**Elastic constant C44, shear modulus and maximum zone-centre phonon frequency without LO shift computed for crystals with the half-Heusler structure**

Using UPET at the PET-OMat-S level, we obtain the elastic constant C44, shear modulus and maximum zone-centre phonon frequency without LO shift for 7 crystals with the half-Heusler structure. The table below summarizes them. The calculations do not produce the mean atomic mass. We obtain it from the formula.

```
crystal	mean atomic mass (u)	C44 (GPa)	shear modulus (GPa)	max. phonon at Γ, no LO shift (cm⁻¹)
ZrNiGe	74	72.7	77	245.0
MnPtP	94	26.3	20	213.3
LuPtBi	193	48.1	44	119.4
YNiBi	119	45.4	52	173.9
HfGaAu	148	62.4	49	167.3
YPdBi	135	42.3	39	150.9
YPtBi	164	45.3	42	153.1
```

Among these crystals, ZrNiGe has the highest elastic constant C44, 72.7 GPa, and MnPtP the lowest, 26.3 GPa. A higher elastic constant C44 tends to go with a higher shear modulus in this table. Compare LuPtBi with YNiBi. The elastic constant C44 of LuPtBi is higher (48.1 GPa against 45.4 GPa), while its shear modulus is lower (44 GPa against 52 GPa).